### Mean nearest-neighbour distance and formation energy across crystals that contain zinc

The table lists the mean nearest-neighbour distance and formation energy of 9 crystals that contain zinc, calculated with r2SCAN in VASP.

```
crystal	structure	mean nearest-neighbour distance (Å)	formation energy (eV/atom)
Ti3ZnCdO8	R3m	1.966	-2.6843
Zn2HgO3	P3m1	1.994	-1.1317
MgHf2ZnO6	R3	2.028	-3.2498
Zn2CdO3	I4/mmm	2.105	-1.3747
Mg2ZnSe2S	Cmc2_1	2.419	-1.3057
Mg3Zn3Se4S2	P-4m2	2.439	-1.1895
ZnS	NiAs type	2.541	-0.6434
Zn3Se2S	Immm	2.573	-0.5657
TiZn2Pt	Heusler	2.651	-0.5194
```

The highest formation energy belongs to TiZn2Pt, the lowest to MgHf2ZnO6. Mean nearest-neighbour distance and formation energy mostly rise together here. Compare Zn2CdO3 and Zn2HgO3: the mean nearest-neighbour distance is 2.105 Å against 1.994 Å, the formation energy -1.3747 eV/atom against -1.1317 eV/atom, so Zn2CdO3 combines a larger mean nearest-neighbour distance with a formation energy that is lower.